## Values of distance to the site's neighbours and change in volume per atom for point defects in crystals that contain oxygen

Listed here are 17 point defects in crystals that contain oxygen together with their distance to the site's neighbours and change in volume per atom. All values were obtained from PBE calculations carried out in VASP 6.6.1.

| crystal | crystal structure | defect | mean distance to neighbours (Å) | change in volume (%) |
|---|---|---|---|---|
| Zn5BeO6 | P31m | 6.67% B | 1.53 | -3.090 |
| ZnSiO3 | Imm2 | 25% Al | 1.79 | 5.930 |
| BeO | wurtzite | 6.25% Li, +2.4% biaxial strain in the (0001) plane | 1.87 | 0.545 |
| Ta2O5 | Pmmn | 10% N | 1.95 | 0.965 |
| GeSn3O8 | Pmmm | Al-doped, cell of 24 atoms | 1.98 | -2.899 |
| InFeO3 | R32 | Mn-doped, cell of 40 atoms | 2.00 | -0.171 |
| ZrHfO4 | P-4m2 | Sc-doped, cell of 24 atoms | 2.10 | -0.108 |
| ZnBeO2 | P3m1 | 11.1% In | 2.10 | 2.171 |
| In2O3 | Ia-3 | Sn-doped, cell of 40 atoms | 2.13 | 0.582 |
| BaLaGaO4 | P2_12_12_1 | Cd-doped, cell of 28 atoms | 2.17 | 1.628 |
| CdFeO2 | R-3m | 25% N | 2.24 | -1.639 |
| MgCO3 | R-3c | Cd-doped, cell of 40 atoms | 2.30 | 3.233 |
| PbTiO3 | P4mm | In-doped, cell of 30 atoms | 2.31 | -0.293 |
| CaCd5O6 | C2/m | N-doped, cell of 24 atoms | 2.39 | 0.365 |
| HfSn3O8 | Pmmm | P-doped, cell of 24 atoms | 2.42 | 5.456 |
| NaLuO2 | I4_1/amd | Pb-doped, cell of 32 atoms | 2.44 | 4.518 |
| WMoPb2O8 | I-4 | Ga-doped, cell of 24 atoms | 2.71 | -0.800 |

Among these crystals, Ga-doped WMoPb2O8 shows the largest distance to the site's neighbours (2.71 Å), while Zn5BeO6 with 6.67% B shows the smallest (1.53 Å). The distance to the site's neighbours and the change in volume per atom of these crystals show no evident connection.